Crystals of space group Fd-3m that contain oxygen: formation energy and band gap

We calculate the formation energy and band gap of 14 crystals of space group Fd-3m that contain oxygen with r2SCAN in VASP 6.6.1 and collect the values in the table below. We obtain the mean atomic mass from the formula, not from the calculations.

\begin{tabular}{lrrr}
\hline
crystal & formation energy (eV/atom) & mean atomic mass (u) & band gap (eV) \\
\hline
AuO2 & 0.3068 & 76.3 & 0.0 \\
CsSe2O6 & -0.7810 & 43.0 & 0.0 \\
Os2Sb2O7 & -1.0885 & 66.9 & 0.2 \\
Os2Bi2O7 & -1.1385 & 82.8 & 0.0 \\
Sn2As2O7 & -1.1906 & 45.4 & 2.7 \\
CsTe2O6 & -1.3547 & 53.8 & 0.0 \\
Sn2Bi2O7 & -1.6497 & 69.8 & 3.1 \\
Si2Bi2O7 & -2.0073 & 53.3 & 3.1 \\
MgZnO2 & -2.3004 & 30.4 & 3.5 \\
Sc2Sn2O7 & -2.6861 & 39.9 & 3.6 \\
SiO2 & -3.0373 & 20.0 & 6.0 \\
Sc2Ti2O7 & -3.5324 & 27.1 & 2.8 \\
Y2Ti2O7 & -3.7046 & 35.0 & 3.3 \\
Y2Zr2O7 & -3.8427 & 42.9 & 3.4 \\
\hline
\end{tabular}

The band gap and the formation energy largely move in opposite directions. MgZnO2 and Sc2Ti2O7 go against this tendency: MgZnO2 has the larger band gap (3.5 eV against 2.8 eV), yet its formation energy is higher (−2.3004 eV/atom against −3.5324 eV/atom).